### Films with (001) faces: calculated surface energy and mean nearest-neighbour distance

We used SevenNet with SevenNet-0 to calculate the surface energy and mean nearest-neighbour distance of 9 films with (001) faces, and the table summarizes what came out.

```
crystal          crystal structure    film  surface energy (J/m²)  mean nearest-neighbour distance (Å)
CoB(001)                      Pnma   7.8 Å                   2.60                                1.934
TiO2(001)                   rutile   4.5 Å                   1.80                                1.885
HfO2(001)                     Pnma   9.8 Å                   0.83                                2.058
NiPd2IrGe2(001)              P-4m2  12.9 Å                   0.95                                2.515
CdO(001)                 rock salt   9.4 Å                   0.52                                2.381
CrGe(001)                    P2_13   7.1 Å                   1.14                                2.481
VO2(001)                    rutile   4.3 Å                   1.42                                1.807
Cd(001)                        fcc   9.0 Å                   0.38                                3.170
PdSe2(001)                    Pa-3   9.4 Å                  -0.01                                2.493
```

There is a general tendency for the surface energy to be lower where the mean nearest-neighbour distance is larger. CoB(001) and VO2(001) go against this tendency: with a mean nearest-neighbour distance of 1.934 Å, CoB(001) exceeds VO2(001) (1.807 Å) in this respect, yet its surface energy, 2.60 J/m², is higher than that of VO2(001), 1.42 J/m². Although the mean nearest-neighbour distance is almost identical for CrGe(001) (2.481 Å) and PdSe2(001) (2.493 Å), the surface energy is 1.14 J/m² for the former and -0.01 J/m² for the latter.